Calculated densities of states near the Fermi level of 13 crystals of two elements. Method HSE06, program unnamed. Crystal structures relaxed with r2SCAN before these calculations. Mean atomic mass: from the formula, not from the calculations.

```
crystal           DOS within 0.2 eV of the Fermi level (states/eV per atom)  mean atomic mass (u)
TiMo (P4/nmm)                                                          1.04                    72
Sc3O (P6_322)                                                          0.72                    38
Ta3Ru (Fm-3m)                                                          0.52                   161
NiSi (rock salt)                                                       0.49                    43
Sn3Bi (I-42d)                                                          0.46                   141
SiSn3 (I-42d)                                                          0.41                    96
TaPd3 (P6_3/mmc)                                                       0.39                   125
InMo (P4/nmm)                                                          0.37                   105
TaNi3 (P6_3/mmc)                                                       0.36                    89
YC2 (I4/mmm)                                                           0.22                    38
HfN (NiAs type)                                                        0.22                    96
ZnSe (rock salt)                                                       0.15                    72
ScAs (rock salt)                                                       0.08                    60
```

Density of states near the Fermi level ranges from 0.08 states/eV per atom for ScAs to 1.04 states/eV per atom for TiMo. Between density of states near the Fermi level and mean atomic mass there is no clear trend in these data.